# Calculated distance to the site's neighbours and substitution energy of sulfur-doped crystals

Calculated values of the distance to the site's neighbours and substitution energy are reported for 12 sulfur-doped crystals. Quantum ESPRESSO 7.5 was used throughout, with PBEsol as the method.

```
crystal    crystal structure                                                               defect  mean distance to neighbours (Å)  substitution energy (eV)
Si5GeN8                  I-4                                            S-doped, cell of 28 atoms                            2.197                     4.471
W2C                    P-31m                                            S-doped, cell of 27 atoms                            2.289                     2.468
Nb2N                   P-31m                                            S-doped, cell of 27 atoms                            2.304                     2.695
Sc3AlN4                 Pmmm  S-doped, +0.75% biaxial strain in the (100) plane, cell of 32 atoms                            2.362                     1.675
Al2AsP                   R3m  S-doped, +1.5% biaxial strain in the (0001) plane, cell of 28 atoms                            2.447                    -0.059
ScInN2                  P2/m                                            S-doped, cell of 24 atoms                            2.463                     1.614
La2TiMoN4              P-6m2                                            S-doped, cell of 32 atoms                            2.479                     0.999
CaF2                fluorite                                            S-doped, cell of 24 atoms                            2.566                     7.484
ZrNCl                      –                                     S-doped, sheet, cell of 24 atoms                            2.592                     2.917
KCl                rock salt                                            S-doped, cell of 32 atoms                            3.158                     3.633
RbK2Cl3               I4/mmm                                            S-doped, cell of 30 atoms                            3.215                     3.582
Rb2Te           antifluorite                                            S-doped, cell of 24 atoms                            3.456                     0.001
```

When the distance to the site's neighbours is compared with the substitution energy, no clear pattern emerges.

Only neutral defects are treated here. Their energies are referenced to the pure elements, with which atoms are exchanged.